How films that contain zinc compare in ionisation energy, electron affinity and minimum direct gap

Using PBE+D3 as implemented in SIESTA 5.4.2, we computed the ionisation energy, electron affinity and minimum direct gap of 9 films that contain zinc, and the table shows them side by side. The structures themselves come from an earlier relaxation with PBEsol.

```
crystal	crystal structure	film	ionisation energy (eV)	electron affinity (eV)	minimum direct gap (eV)
MgZn3SeS3(010)	Cm	5.8 Å	6.14	3.053	3.1
Zn5Se2S3(11-20)	R3m	7.7 Å	6.07	3.267	2.8
Zn2TeSe(11-20)	R3m	8.3 Å	5.35	3.237	2.1
ZnSnO3(0001)	R-3	14.0 Å	6.75	4.777	2.0
ZnCd3Se2S2(11-20)	R3m	10.3 Å	5.82	4.069	1.8
MgZn2CdO4(11-20)	P3m1	6.6 Å	5.64	4.024	1.6
ZnHgTeSe(11-20)	P3m1	8.6 Å	5.45	4.026	1.4
ZnGeN2(11-20)	R3m	4.8 Å	5.47	4.856	0.9
ZnHgO2(11-20)	P3m1	10.0 Å	5.86	5.087	0.8
```

Crystals with a larger minimum direct gap tend to have a smaller electron affinity. One pair that goes against it is ZnSnO3(0001) and MgZn2CdO4(11-20). Although ZnSnO3(0001) has the larger minimum direct gap, 2.0 eV compared with 1.6 eV, its electron affinity of 4.777 eV is larger than the 4.024 eV of MgZn2CdO4(11-20).